## Calculated densities of states near the Fermi level of crystals that contain tantalum

For 8 crystals that contain tantalum we have calculated the densities of states near the Fermi level with vdW-DF2, using SIESTA, and the results are collected in the following table. Before these calculations were made, the structures were relaxed with r2SCAN, a different method. Unlike the other columns, the mean atomic mass is not calculated but follows from the formula alone.

| crystal | structure | mean atomic mass (u) | DOS within 0.2 eV of the Fermi level (states/eV per atom) |
|---|---|---|---|
| TaW | R-3m | 182.39 | 1.1 |
| TaWGe | P4/nmm | 145.81 | 0.7 |
| HfTaWC | P-6m2 | 138.82 | 0.9 |
| TaVGe | P4/nmm | 101.51 | 0.6 |
| TaPb2BiO6 | P4/mmm | 90.03 | 0.2 |
| TaCo3 | Cu3Au type | 89.44 | 0.9 |
| Ba2TaBiO6 | P4/mmm | 76.06 | 0.1 |
| Ca2TaBiO6 | P4/mmm | 56.61 | 0.1 |

Crystals with a higher density of states near the Fermi level tend to have a higher mean atomic mass as well, though the rule is not without exceptions. TaCo3 is an exception: its density of states near the Fermi level is higher than that of TaVGe (0.9 states/eV per atom against 0.6 states/eV per atom), yet its mean atomic mass is lower, 89.44 u against 101.51 u. Among the 3 crystals that contain oxygen, the mean density of states near the Fermi level is 0.1 states/eV per atom. The remaining crystals have a mean of 0.8 states/eV per atom.